The table below lists the heat capacity at 300 K, entropy at 298 K and density of 10 crystals that contain lutetium, all calculated with PBEsol in VASP.

```
crystal,isobaric heat capacity at 300 K (J/(K·mol of atoms)),entropy at 298 K (J/(K·mol of atoms)),density (g/cm³)
Lu3TiH8 (Pm-3m),10,13.1,8.65
Lu2ZrB6 (R-3m),17,14.9,8.81
LuRu2Si2 (I4/mmm),22,28.3,9.05
LuPd2Si2 (I4/mmm),23,32.3,9.07
Lu3YNi4Sb4 (P-43m),24,35.2,9.27
LuH2 (fluorite),11,14.8,9.61
LuCd (CsCl type),26,48.7,10.13
LuNi2 (cubic Laves),25,35.0,11.46
LuOs2Si2 (I4/mmm),23,30.3,12.61
LuPt3 (Cu3Au type),25,40.1,19.54
```

In most cases, the crystal with the higher density also has the higher heat capacity at 300 K. LuH2 and LuRu2Si2 go against this. The density is higher for LuH2 (9.61 g/cm³) than for LuRu2Si2 (9.05 g/cm³), whereas the heat capacity at 300 K of LuH2, 11 J/(K·mol of atoms), is lower than that of LuRu2Si2, 22 J/(K·mol of atoms). LuOs2Si2 and LuCd likewise do not follow the pattern, because LuOs2Si2 combines the higher density (12.61 g/cm³ versus 10.13 g/cm³) with a heat capacity at 300 K that is lower (23 J/(K·mol of atoms) versus 26 J/(K·mol of atoms)). Compare Lu3TiH8 and Lu2ZrB6. The density hardly differs (8.65 g/cm³ against 8.81 g/cm³), while the heat capacity at 300 K differs clearly (10 J/(K·mol of atoms) against 17 J/(K·mol of atoms)).